### Crystals of space group R-3m: minimum direct gaps

This table covers 9 crystals of space group R-3m. Their minimum direct gaps were calculated with LDA (VWN) using FLEUR. All structures were first relaxed with PBEsol. Only the formula is needed for the mean atomic mass, which is therefore not a result of the calculations.

| crystal | mean atomic mass (u) | minimum direct gap (eV) |
|---|---|---|
| ScAlN2 | 25.0 | 2.5 |
| Mg3ZnO4 | 25.3 | 3.3 |
| LiGaO2 | 27.2 | 4.2 |
| ScGaN2 | 35.7 | 2.8 |
| NaInO2 | 42.5 | 2.0 |
| ScInN2 | 46.9 | 2.5 |
| NaLaS2 | 56.5 | 2.8 |
| BaPbF6 | 57.3 | 2.9 |
| LuAgO2 | 78.7 | 2.9 |

Sorting the table by mean atomic mass does not bring the minimum direct gaps into any clear order. Down one group of the periodic table, with only one element changed, the minimum direct gap does not change in one direction: ScAlN2 2.5 eV, ScGaN2 2.8 eV, ScInN2 2.5 eV.